**Computed minimum optical phonon frequency, mean nearest-neighbour distance and lattice parameter c, crystals of space group I4mm**

The table lists the minimum optical phonon frequency, mean nearest-neighbour distance and lattice parameter c of 7 crystals of space group I4mm, calculated with PBE+D3(BJ) in VASP 6.6.1.

\begin{tabular}{lrrr}
\hline
crystal & min. optical phonon at Γ (cm⁻¹) & mean nearest-neighbour distance (Å) & c (Å) \\
\hline
YBiTeO2 & 63.8 & 2.49 & 12.472 \\
MgSnS2 & 50.8 & 2.51 & 11.392 \\
CdSnO2 & 116.6 & 2.18 & 9.707 \\
ZnSn3O4 & 79.1 & 2.10 & 9.213 \\
MgSnO2 & 205.9 & 2.06 & 9.207 \\
ZnSnO2 & 147.4 & 2.11 & 8.901 \\
CuSnO2 & 158.6 & 2.06 & 8.495 \\
\hline
\end{tabular}

Of all entries, MgSnO2 has the highest minimum optical phonon frequency (205.9 cm⁻¹). The lowest belongs to MgSnS2 (50.8 cm⁻¹). Most crystals with a higher minimum optical phonon frequency show a smaller mean nearest-neighbour distance. One exception is CdSnO2 against ZnSn3O4: CdSnO2 has the higher minimum optical phonon frequency (116.6 cm⁻¹ against 79.1 cm⁻¹), yet its mean nearest-neighbour distance is larger (2.18 Å against 2.10 Å).